The table lists the mean nearest-neighbour distance and density of 9 crystals of space group Cm, which we calculate with MACE-MPA-0+D3(BJ) in MACE 0.3.16. The mean atomic mass does not come from the calculations. It follows from the formula.

| crystal | mean nearest-neighbour distance (Å) | mean atomic mass (u) | density (g/cm³) |
|---|---|---|---|
| AlGa3O6 | 1.86 | 33.2 | 5.3 |
| Mg2Cd6Te3Se4S | 2.62 | 90.9 | 5.0 |
| La4S5O | 2.67 | 73.2 | 4.9 |
| Mg2TiSiO6 | 1.84 | 22.1 | 3.7 |
| Ca4LiGaAs4 | 2.67 | 53.7 | 3.8 |
| Bi3Sb3Te5Se4 | 2.96 | 129.7 | 7.0 |
| PtSiTeSe2S | 2.43 | 90.1 | 7.0 |
| Bi5SbTe9 | 3.08 | 154.3 | 7.6 |
| Ti3VO8 | 1.85 | 26.9 | 3.7 |

Among the crystals, Bi5SbTe9 reaches the largest mean nearest-neighbour distance with 3.08 Å, while Mg2TiSiO6 shows the smallest mean nearest-neighbour distance with 1.84 Å. Crystals with a larger mean nearest-neighbour distance mostly have a higher mean atomic mass as well. A comparison of Ca4LiGaAs4 and PtSiTeSe2S runs against this tendency. Ca4LiGaAs4 has the larger mean nearest-neighbour distance of the two (2.67 Å against 2.43 Å), while its mean atomic mass (53.7 u) is lower than that of PtSiTeSe2S (90.1 u). The protocol does not test whether every crystal here can be made. Some are known only from calculations.